The table below lists the density of states near the Fermi level and Fermi velocity of 14 crystals that contain nickel, all calculated with PBE in CP2K. The geometries were taken from an earlier relaxation with LDA.

| crystal | DOS within 0.2 eV of the Fermi level (states/eV per atom) | mean Fermi velocity (×10⁵ m/s) |
|---|---|---|
| NiSi2 (fluorite) | 0.3 | 6.626 |
| NiPtSi2 (P4mm) | 0.2 | 5.812 |
| NiSnSb2 (R3m) | 0.6 | 5.807 |
| MnAl2Ni (P4/mmm) | 0.4 | 4.893 |
| MnZn2Ni (P4/mmm) | 0.6 | 4.296 |
| FeNiB2 (Amm2) | 0.4 | 3.394 |
| NbNiSi (half-Heusler) | 0.9 | 3.278 |
| TaAl2Ni (I-4m2) | 0.7 | 3.217 |
| FeCoNi2 (Cm) | 0.8 | 3.124 |
| Ni2Pt (I4/mmm) | 1.4 | 3.086 |
| MnNi2Cu (Cmmm) | 0.9 | 2.997 |
| Mn2FeNi (P4/mmm) | 1.3 | 2.795 |
| Ni2CuRu (Cmmm) | 1.4 | 2.444 |
| TiFeNiRe (P4mm) | 1.1 | 1.984 |

The Fermi velocity ranges from 1.984 ×10⁵ m/s for TiFeNiRe up to 6.626 ×10⁵ m/s for NiSi2. In general, a higher Fermi velocity goes along with a lower density of states near the Fermi level in this set. This is not without exceptions. Ni2Pt, whose Fermi velocity of 3.086 ×10⁵ m/s is higher than that of TiFeNiRe (1.984 ×10⁵ m/s), has a density of states near the Fermi level of 1.4 states/eV per atom, which is higher than the 1.1 states/eV per atom of TiFeNiRe.